# Calculated work function and density of states near the Fermi level for films with (101) faces

The table below lists the work function and density of states near the Fermi level of 9 films with (101) faces, calculated with LDA in VASP 6.6.1. All calculations started from structures that had been relaxed with r2SCAN.

| crystal | crystal structure | film | work function (eV) | DOS within 0.2 eV of the Fermi level (states/eV per atom) |
|---|---|---|---|---|
| Zr2Fe(101) | I4/mcm | 10.4 Å | 4.0 | 1.28 |
| La2BiTe(101) | I4_1/amd | 11.6 Å | 3.5 | 0.48 |
| Zr2Ir(101) | I4/mcm | 8.5 Å | 4.0 | 1.09 |
| KNi2Se2(101) | I4/mmm | 11.1 Å | 4.5 | 1.12 |
| Zr2Rh(101) | I4/mcm | 10.5 Å | 4.0 | 1.30 |
| Nb4Sn3(101) | I4/mmm | 10.6 Å | 4.0 | 0.76 |
| Al2Cu(101) | I4/mcm | 3.8 Å | 4.6 | 0.53 |
| CrAl(101) | P4/nmm | 10.6 Å | 4.1 | 0.71 |
| NiMo2(101) | I4/mcm | 9.2 Å | 4.9 | 1.24 |

We found no clear connection between the density of states near the Fermi level and the work function of these crystals. At the top of the range for work function was NiMo2(101) with 4.9 eV. At the bottom was La2BiTe(101) with 3.5 eV.